Computed refractive index at 589 nm, density and extinction coefficient at 193 nm for crystals of two elements

For 19 crystals of two elements, the refractive index at 589 nm, density and extinction coefficient at 193 nm were calculated with r2SCAN+rVV10, using VASP 6.6.1, and are collected in the table.

| crystal | structure | refractive index at 589 nm | density (g/cm³) | extinction coefficient at 193 nm |
|---|---|---|---|---|
| SnS | Cmcm | 5.117 | 5.235 | 2.1 |
| SnSe | Pnma | 4.826 | 6.044 | 2.3 |
| WSe2 | P6_3/mmc | 4.207 | 9.152 | 2.4 |
| HgS | rock salt | 3.766 | 9.273 | 1.4 |
| TiIr | CsCl type | 3.678 | 13.390 | 2.6 |
| Se2C | P6_3/mmc | 3.340 | 5.692 | 2.5 |
| CdS | rock salt | 3.093 | 5.958 | 1.9 |
| SnS2 | P6_3mc | 3.072 | 4.404 | 2.4 |
| Te2C | Cmce | 3.067 | 4.396 | 0.8 |
| Se2C | Cmce | 3.044 | 3.319 | 0.5 |
| AuCl3 | P2_1/c | 2.924 | 4.939 | 0.5 |
| PbO | Pbcm | 2.797 | 9.638 | 1.5 |
| PbO2 | rutile | 2.376 | 9.342 | 0.8 |
| V2O3 | R-3c | 1.792 | 4.987 | 1.0 |
| GeH4 | P2_12_12_1 | 1.711 | 2.055 | 0.0 |
| CO2 | Cmce | 1.573 | 1.862 | 0.0 |
| TiPt | CsCl type | 1.506 | 12.833 | 1.9 |
| NbPt | CsCl type | 1.135 | 14.237 | 2.6 |
| TaPt | CsCl type | 0.653 | 18.637 | 2.8 |

Within this set, the extinction coefficient at 193 nm and the refractive index at 589 nm vary without a clear connection. The 3 crystals that contain platinum have a mean refractive index at 589 nm of 1.098, against 3.149 for the remaining crystals. Of the listed crystals, SnS has the highest refractive index at 589 nm, at 5.117, and TaPt the lowest, at 0.653.